## Table of outward shift of the neighbours and maximum shift of a host atom for point defects in crystals that contain magnesium

The following table gives the outward shift of the neighbours and maximum shift of a host atom for 9 point defects in crystals that contain magnesium. The values are results of PBEsol calculations run in VASP 6.6.1.

| crystal | crystal structure | defect | mean outward shift of neighbours (Å) | max. shift of a host atom (Å) |
|---|---|---|---|---|
| Mg14SnSb | Amm2 | Sb-on-Mg antisite (site 4 of 7), cell of 32 atoms | −0.003 | 0.06 |
| Mg2TiO4 | Imma | O vacancy (next to 3 Mg and 1 Ti), cell of 27 atoms | 0.113 | 0.18 |
| MgAg | P3m1 | Mg vacancy (site 6 of 6), cell of 47 atoms | −0.018 | 0.07 |
| MgGeN2 | P3m1 | N vacancy (next to 1 Ge and 3 Mg), −2.25% biaxial strain in the (0001) plane, cell of 35 atoms | −0.033 | 0.09 |
| MgHfO3 | R3c | O vacancy, cell of 39 atoms | −0.007 | 0.06 |
| MgIn4CdO8 | F-43m | O vacancy (next to 3 In and 1 Mg), cell of 27 atoms | 0.062 | 0.41 |
| Mg2Zn3O5 | R3m | Mg vacancy (site 1 of 2), cell of 29 atoms | 0.261 | 0.30 |
| Mg2Ge | antifluorite | Ge vacancy, cell of 23 atoms | −0.048 | 0.05 |
| Mg2ZnCdTe4 | Pm | Te-on-Mg antisite (site 1 of 2), cell of 32 atoms | 0.169 | 0.35 |

The maximum shift of a host atom ranges from 0.05 Å for the Ge vacancy in Mg2Ge to 0.41 Å for the O vacancy in MgIn4CdO8. Crystals with a larger maximum shift of a host atom tend to have a larger outward shift of the neighbours as well, although the relation is not strict. Against this tendency, the N vacancy in MgGeN2 has a larger maximum shift of a host atom than the Sb-on-Mg antisite in Mg14SnSb (0.09 Å and 0.06 Å) but a smaller outward shift of the neighbours (−0.033 Å and −0.003 Å).